**Calculated maximum atomic spin moment and maximum gap near the Fermi level of point defects in crystals that contain indium**

For 13 point defects in crystals that contain indium, the table gives the maximum atomic spin moment and maximum gap near the Fermi level, all calculated in VASP at the HSE06 level. All geometries were relaxed with PBE first, and the values here were calculated on those.

| crystal | crystal structure | defect | max. spin moment of an atom (μB) | max. gap near the Fermi level (eV) |
|---|---|---|---|---|
| In3AsP2 | I-4m2 | P interstitial, cell of 31 atoms | 0.173 | 0.8 |
| AlIn2As2P | Cm | 25% Fe | 3.754 | 0.9 |
| ScAlGaInS6 | R3 | Mg-doped, cell of 40 atoms | 0.051 | 2.0 |
| Al2Ga3InP6 | P3m1 | P vacancy (site 3 of 6), cell of 35 atoms | 0.125 | 0.5 |
| GaIn3N4 | P3m1 | In vacancy (site 2 of 3), cell of 31 atoms | 0.579 | 0.6 |
| GaInSe2 | – | Pb-doped, sheet, cell of 36 atoms | 0.199 | 1.1 |
| Cs2InAgCl6 | Fm-3m | 16.7% Se | 0.543 | 0.9 |
| InSe | – | Si-doped, sheet, cell of 36 atoms | 0.039 | 1.7 |
| GaInP2 | Cm | P interstitial, cell of 37 atoms | 0.158 | 0.6 |
| GaInSeS | – | Zn-doped, sheet, cell of 36 atoms | 0.203 | 1.2 |
| InS | – | 12.5% Sb, sheet | 0.259 | 1.6 |
| In4Sb3As | P-43m | As-on-In antisite, cell of 32 atoms | 0.000 | 0.5 |
| InAlN2 | P3m1 | Cd-doped, +1.5% biaxial strain in the (0001) plane, cell of 36 atoms | 0.178 | 1.4 |

Sorting by maximum gap near the Fermi level doesn't bring the maximum atomic spin moment into any clear order here.